I used CP2K with PBE+D3 to calculate the bulk modulus, maximum zone-centre phonon frequency without LO shift and elastic constant C13 of the 9 crystals that contain tellurium in this table.

```
crystal     structure  bulk modulus (GPa)  max. phonon at Γ, no LO shift (cm⁻¹)  C13 (GPa)
AlInCu2Te4        I-4                53.4                                 299.7      43.70
Cd5Hg2TeS6        R3m                53.4                                 292.2      38.15
ZnHg2Te3        I-4m2                43.0                                 171.4      37.13
Hg3TeSeS         P3m1                46.4                                 235.7      34.42
LiIn2AgTe4        I-4                35.3                                 338.2      30.52
CdTe         wurtzite                39.5                                 146.0      27.51
HgTe         wurtzite                39.0                                 136.2      26.72
LiSbTe2          R-3m                37.5                                 212.2      22.22
Al2TeSe2         R-3m                38.4                                 352.3      13.87
```

Of all entries, AlInCu2Te4 comes out with the highest elastic constant C13 (43.70 GPa). The lowest elastic constant C13 is that of Al2TeSe2, at 13.87 GPa. On the whole, the bulk modulus is higher where the elastic constant C13 is higher. One pair that does not fit is LiIn2AgTe4 (elastic constant C13 30.52 GPa, bulk modulus 35.3 GPa) and HgTe (elastic constant C13 26.72 GPa, bulk modulus 39.0 GPa). The elastic constant C13 of LiIn2AgTe4 is higher, and still its bulk modulus is lower. Whether every crystal here can actually be made is not something these calculations show. Some are only known on paper.